For 13 films with (001) faces, mean nearest-neighbour distance and surface energy were calculated with MACE-MPA-0, using MACE. The results are tabulated below.

| crystal | crystal structure | film | mean nearest-neighbour distance (Å) | surface energy (J/m²) |
|---|---|---|---|---|
| Pd4Se(001) | P-42_1c | 5.6 Å | 2.41 | 0.987 |
| FeSb2(001) | Pnnm | 6.2 Å | 2.49 | 0.941 |
| Al4Co3(001) | C2/m | 13.5 Å | 2.38 | 1.563 |
| Co2Cu2Ag(001) | C2/m | 4.3 Å | 2.47 | 2.495 |
| MnB(001) | Pnma | 4.1 Å | 1.90 | 2.949 |
| Ba2PdO3(001) | Immm | 6.6 Å | 2.31 | 0.495 |
| Pd3Ir2(001) | Immm | 6.8 Å | 2.73 | 1.683 |
| TiB(001) | Pnma | 4.5 Å | 1.97 | 3.035 |
| MnMoO4(001) | P2/c | 5.0 Å | 1.84 | 0.588 |
| FeGe(001) | P2_13 | 6.9 Å | 2.40 | 1.379 |
| Ti3O5(001) | Cmcm | 9.9 Å | 1.89 | 0.845 |
| ZrHf2C3(001) | Immm | 19.5 Å | 2.28 | 3.275 |
| EuS(001) | rock salt | 11.7 Å | 2.90 | 0.450 |

Surface energy is highest for ZrHf2C3(001), at 3.275 J/m², and lowest for EuS(001), at 0.450 J/m². No clear link between mean nearest-neighbour distance and surface energy appears in these data. Compare MnB(001) and Ti3O5(001): mean nearest-neighbour distance nearly equal at 1.90 Å and 1.89 Å, surface energy well apart at 2.949 J/m² and 0.845 J/m².